**Crystals of space group P-6m2 and their formation energy, density and mean nearest-neighbour distance**

The table lists 10 crystals of space group P-6m2 together with their formation energy, density and mean nearest-neighbour distance, as calculated with PBEsol in VASP. Unlike the other columns, the mean atomic mass comes straight from the formula rather than from the calculations.

| crystal | mean atomic mass (u) | formation energy (eV/atom) | density (g/cm³) | mean nearest-neighbour distance (Å) |
|---|---|---|---|---|
| LaYAu2O4 | 85.7 | −2.236 | 8.1 | 2.084 |
| Zn3GaAs2P | 63.8 | 0.017 | 5.4 | 2.445 |
| Y5AlP6 | 54.8 | −1.122 | 3.5 | 2.667 |
| KBaNa4 | 44.7 | 0.013 | 1.7 | 3.790 |
| OsRe7 | 186.7 | −0.031 | 21.4 | 2.719 |
| ZnAlCu12Bi2 | 79.6 | 0.087 | 9.6 | 2.557 |
| In2Ni3Pd | 85.4 | −0.094 | 9.0 | 2.531 |
| Hf2CN | 95.7 | −1.376 | 13.5 | 2.251 |
| CaTiN2 | 29.0 | −1.028 | 3.6 | 2.164 |
| Ti4GaSn | 63.3 | −0.406 | 6.3 | 2.668 |

- Where the mean atomic mass is higher, the density is usually higher too.
- LaYAu2O4 and ZnAlCu12Bi2 go against this. The mean atomic mass of LaYAu2O4 is higher (85.7 u versus 79.6 u), but its density, 8.1 g/cm³, is lower than the 9.6 g/cm³ of ZnAlCu12Bi2.
- In LaYAu2O4 the atoms are heavier than in ZnAlCu12Bi2, but they also take up more space, 17.58 Å³ versus 13.72 Å³ per atom. Because density is mass divided by volume, this larger volume is what makes LaYAu2O4 the less dense one.